**Table of band gap and volume per atom for crystals that contain selenium**

Here we look at 17 crystals that contain selenium. Their band gap and volume per atom were calculated in VASP 6.6.1 with r2SCAN, and the table below shows the results.

```
crystal             band gap (eV)  volume per atom (Å³)
MgZn3CdSe5 (R3m)             1.55                  24.6
Mg3ZnSe4 (R-3m)              1.40                  20.0
AlCuSe2 (R-3m)               1.35                  21.9
ZnCdSe2 (Cm)                 1.34                  25.7
Cs2PdPt2Se4 (Fmmm)           0.99                  29.9
Y2CuPSe2 (I-4m2)             0.85                  28.2
MnCdSe2 (P-3m1)              0.74                  21.8
Cd6Te2Se3S (P3m1)            0.51                  30.3
Cu2HgSiSe4 (I-42m)           0.23                  22.6
Mg3ZnTe2Se2 (Cmmm)           0.19                  23.1
SnPb2Se3 (I4/mmm)            0.18                  28.8
Y4As2Se3 (P-6m2)             0.00                  27.8
CuSe (P4_2/mmc)              0.00                  20.9
SrGeTeSe6 (P312)             0.00                  29.1
Sn4Se3S (Pm-3m)              0.00                  26.3
TiSe2 (P4_2/mnm)             0.00                  22.8
HgPbSe (P4/nmm)              0.00                  29.1
```

A plot of the volume per atom against the band gap would show the points scattered without a clear trend. The 4 crystals that contain zinc have a mean band gap of 1.12 eV, while the others average 0.37 eV. These results do not establish that every crystal listed can be made, and some of them exist only on paper.